The density of states near the Fermi level and volume per atom of crystals of space group I4/mmm

Here we report calculated density of states near the Fermi level and volume per atom for 15 crystals of space group I4/mmm. All values come from PBEsol calculations run in SIESTA 5.4.2.

| crystal | DOS within 0.2 eV of the Fermi level (states/eV per atom) | volume per atom (Å³) |
|---|---|---|
| Hf2TiC3 | 0.138 | 11.59 |
| HfTa2C3 | 0.283 | 11.35 |
| Cu | 0.297 | 11.32 |
| YNi2P2 | 0.305 | 13.72 |
| Sc2BC2 | 0.358 | 11.55 |
| Ba2MoO4 | 0.414 | 15.28 |
| Nb2S5 | 0.446 | 33.53 |
| SrCo2Si2 | 0.480 | 15.87 |
| YCo2Si2 | 0.583 | 14.27 |
| TiNbAl2 | 0.670 | 16.10 |
| Sr2CuO4 | 0.733 | 12.97 |
| ScCu2PS2 | 0.739 | 17.98 |
| Ti3Al4 | 0.776 | 16.06 |
| KFe2As2 | 0.826 | 18.72 |
| AuPd3 | 1.579 | 15.05 |

On the whole, the density of states near the Fermi level rises with the volume per atom. The trend does not hold for Nb2S5 and AuPd3. Although the volume per atom of Nb2S5 is larger (33.53 Å³ versus 15.05 Å³), its density of states near the Fermi level (0.446 states/eV per atom) is lower than that of AuPd3 (1.579 states/eV per atom). Another case runs against the tendency as well. Although the volume per atom of Ba2MoO4 (15.28 Å³) is larger than that of Sr2CuO4 (12.97 Å³), the density of states near the Fermi level of Ba2MoO4 is lower than that of Sr2CuO4, with 0.414 states/eV per atom against 0.733 states/eV per atom. Splitting the table, we find a mean volume per atom of 11.50 Å³ for the 3 crystals that contain carbon and of 16.74 Å³ for all others.